**Point defects in crystals that contain silicon: defect formation energy, density of states near the Fermi level and maximum shift of a host atom**

The table lists the defect formation energy, density of states near the Fermi level and maximum shift of a host atom of 9 point defects in crystals that contain silicon, all calculated with PBEsol in the unnamed plane-wave code.

| crystal | crystal structure | defect | defect formation energy (eV) | DOS within 0.4 eV of the Fermi level (states/eV per atom) | max. shift of a host atom (Å) |
|---|---|---|---|---|---|
| PdPt3Si4 | Pm | Si vacancy (site 1 of 4), cell of 31 atoms | 1.105 | 0.24 | 0.16 |
| ThCoSi3 | I4mm | Co vacancy, cell of 24 atoms | 3.039 | 0.42 | 0.09 |
| Zr2SiC | Pmc2_1 | H interstitial, cell of 33 atoms | 0.049 | 0.32 | 0.10 |
| HfTiSiGe | Pm | Ti-on-Ge antisite (next to 4 Hf, 2 Si and 3 Ti), cell of 32 atoms | 2.427 | 0.49 | 0.08 |
| ZrTiSiGe | Pm | Si-on-Ge antisite (next to 2 Si, 5 Ti and 2 Zr), cell of 32 atoms | −0.327 | 0.41 | 0.05 |
| Mo3Si5Ge | Fmm2 | Si vacancy (next to 3 Ge, 5 Mo and 2 Si), cell of 26 atoms | 2.936 | 0.41 | 0.17 |
| NiSi | Pmmn | Si vacancy, cell of 31 atoms | 1.482 | 0.23 | 0.13 |
| Si5C3 | P3m1 | Si vacancy (site 3 of 5), cell of 31 atoms | −2.103 | 0.11 | 0.41 |
| TiPd5Si | P4/mmm | Pd-on-Ti antisite, cell of 28 atoms | 2.293 | 0.36 | 0.05 |

As the defect formation energy grows, the density of states near the Fermi level tends to grow with it, though not in every case. Compare the Si vacancy in NiSi and the Si-on-Ge antisite in ZrTiSiGe: the defect formation energy is 1.482 eV for the Si vacancy in NiSi and −0.327 eV for the Si-on-Ge antisite in ZrTiSiGe, while the density of states near the Fermi level is 0.23 states/eV per atom and 0.41 states/eV per atom. Against the tendency, the density of states near the Fermi level of the Si vacancy in NiSi is lower. The defect formation energy is highest for the Co vacancy in ThCoSi3 at 3.039 eV and lowest for the Si vacancy in Si5C3 at −2.103 eV. The pure elements serve as the source and sink of atoms for the defect energies, and the defects carry no charge.